Below are 10 films with (001) faces. Their ionisation energy, minimum direct gap and electron affinity were calculated using r2SCAN as implemented in GPAW 26.7.0.

| crystal | crystal structure | film | ionisation energy (eV) | minimum direct gap (eV) | electron affinity (eV) |
|---|---|---|---|---|---|
| SnS2(001) | Fd-3m | 10.5 Å | 6.210 | 1.223 | 4.987 |
| Ag4WO4(001) | I4/mmm | 4.8 Å | 5.367 | 1.628 | 3.739 |
| BaSe(001) | rock salt | 16.7 Å | 4.421 | 2.272 | 2.149 |
| Si(001) | diamond | 5.4 Å, H-capped | 5.540 | 2.277 | 3.280 |
| BaO2(001) | I4/mmm | 13.7 Å | 4.586 | 2.717 | 1.869 |
| GeO2(001) | P4_12_12 | 9.0 Å | 8.357 | 2.804 | 5.563 |
| C(001) | Ia-3 | 6.7 Å, H-capped | 3.679 | 3.038 | 0.641 |
| Ta2O5(001) | C2/c | 8.1 Å | 8.674 | 3.473 | 5.246 |
| SrH2(001) | Pnma | 7.2 Å | 4.701 | 3.650 | 1.097 |
| MgH2(001) | rutile | 9.0 Å | 5.742 | 4.749 | 1.656 |

The ionisation energy generally follows the electron affinity: where one is larger, the other is usually higher. Not every pair fits. Ag4WO4(001) has an electron affinity of 3.739 eV and MgH2(001) one of 1.656 eV, yet the ionisation energy of Ag4WO4(001) (5.367 eV) is lower than that of MgH2(001) (5.742 eV).

Of these crystals, Ta2O5(001) has the highest ionisation energy, at 8.674 eV, whilst C(001) has the lowest ionisation energy, at 3.679 eV. The 4 crystals that contain oxygen have a mean ionisation energy of 6.746 eV, against 5.049 eV for the rest.